# Computed electron affinity and minimum direct gap: films that contain nitrogen

The table lists electron affinity and minimum direct gap for 11 films that contain nitrogen, calculated with PBEsol in SIESTA. Relaxation of the structures was done earlier with PBE.

| crystal | crystal structure | film | electron affinity (eV) | minimum direct gap (eV) |
|---|---|---|---|---|
| Ge2SiN4(010) | P2_1/m | 7.6 Å | 4.97 | 0.8 |
| Si2GeN4(010) | P2_1/m | 7.5 Å | 4.89 | 0.9 |
| Ga2PN(11-20) | P3m1 | 5.3 Å | 4.40 | 1.2 |
| GaInAsN(11-20) | P3m1 | 7.4 Å | 4.35 | 0.6 |
| Ga3AlN4(11-20) | P3m1 | 8.0 Å | 3.89 | 1.8 |
| AlBN2(010) | Cm | 4.1 Å | 3.70 | 1.4 |
| La4Se3N2(100) | Pnnm | 7.2 Å | 3.64 | 1.4 |
| Al5P3N2(11-20) | R3m | 3.6 Å | 3.53 | 2.0 |
| YInN2(100) | P4/nmm | 6.9 Å | 3.50 | 0.3 |
| YSc2N3(010) | Immm | 4.7 Å | 2.50 | 0.4 |
| YAl3N4(11-20) | P3m1 | 6.5 Å | 2.24 | 2.3 |

With 4.97 eV, Ge2SiN4(010) tops the table in electron affinity. At the bottom is YAl3N4(11-20), with 2.24 eV. Across these crystals, the electron affinity says little about the minimum direct gap. For the 3 entries that contain yttrium, the mean electron affinity comes to 2.75 eV, compared with 4.17 eV for the rest.